Calculated maximum zone-centre phonon frequency without LO shift and longitudinal speed of sound for crystals that contain sulfur

Below are the maximum zone-centre phonon frequency without LO shift and longitudinal speed of sound of 8 crystals that contain sulfur, all calculated with PET-OMat-S+D3(BJ) using UPET 0.3.1.

<table>
<tr><th>crystal</th><th>structure</th><th>max. phonon at Γ, no LO shift (cm⁻¹)</th><th>longitudinal speed of sound (km/s)</th></tr>
<tr><td>Hg2SeS</td><td>Pmc2_1</td><td>254.5</td><td>3.0</td></tr>
<tr><td>Cd4TeSe2S</td><td>Pm</td><td>263.2</td><td>3.5</td></tr>
<tr><td>Ag2BiPS4</td><td>C2/m</td><td>283.1</td><td>4.0</td></tr>
<tr><td>In3BiS6</td><td>P2_1/m</td><td>334.1</td><td>3.5</td></tr>
<tr><td>MgCd5SeS5</td><td>Cm</td><td>347.5</td><td>4.2</td></tr>
<tr><td>Cu3SbS3</td><td>R3c</td><td>369.8</td><td>3.6</td></tr>
<tr><td>LiGa2AgS4</td><td>I-42m</td><td>430.5</td><td>4.8</td></tr>
<tr><td>ZnAgPS4</td><td>I-4</td><td>523.0</td><td>4.0</td></tr>
</table>

The longitudinal speed of sound is highest for LiGa2AgS4 (4.8 km/s) and lowest for Hg2SeS (3.0 km/s). Where the longitudinal speed of sound is higher, the maximum zone-centre phonon frequency without LO shift is mostly higher too.

Against this trend, Ag2BiPS4 has a maximum zone-centre phonon frequency without LO shift of 283.1 cm⁻¹, which is lower than the 369.8 cm⁻¹ of Cu3SbS3, although its longitudinal speed of sound of 4.0 km/s is higher than the 3.6 km/s of Cu3SbS3. For the crystals that contain silver, 3 in all, the mean longitudinal speed of sound comes to 4.3 km/s, against 3.6 km/s for the remaining ones.